## A comparison of electronic permittivity, static permittivity and mean nearest-neighbour distance in crystals that contain magnesium

The table below lists the electronic permittivity, static permittivity and mean nearest-neighbour distance of 8 crystals that contain magnesium, calculated with PBE in the unnamed plane-wave code.

| crystal | structure | electronic relative permittivity | static relative permittivity | mean nearest-neighbour distance (Å) |
|---|---|---|---|---|
| Mg2ZrTiS6 | R3 | 9.8 | 36 | 2.48 |
| CaMg2As2 | P-3m1 | 9.0 | 16 | 2.75 |
| MgCdTe2 | I-42d | 6.8 | 10 | 2.83 |
| MgIn2S4 | spinel | 6.2 | 13 | 2.54 |
| Mg2Al3InS8 | R-3m | 5.8 | 11 | 2.46 |
| Mg2SiO4 | spinel | 3.1 | 8 | 1.80 |
| Mg2BrCl3 | P-6m2 | 2.8 | 8 | 2.47 |
| SrMgF4 | Cmc2_1 | 2.1 | 12 | 2.08 |

MgCdTe2 shows the largest mean nearest-neighbour distance in the set, 2.83 Å, while the smallest mean nearest-neighbour distance, 1.80 Å, is found for Mg2SiO4. On the whole, a larger mean nearest-neighbour distance is accompanied by a higher electronic permittivity. An exception is MgCdTe2. Its mean nearest-neighbour distance (2.83 Å) is larger than that of Mg2ZrTiS6 (2.48 Å), yet its electronic permittivity, 6.8, is lower than the 9.8 of Mg2ZrTiS6. A comparison of Mg2ZrTiS6 and Mg2Al3InS8 shows that a nearly equal mean nearest-neighbour distance (2.48 Å, 2.46 Å) can go with a clearly different electronic permittivity (9.8, 5.8).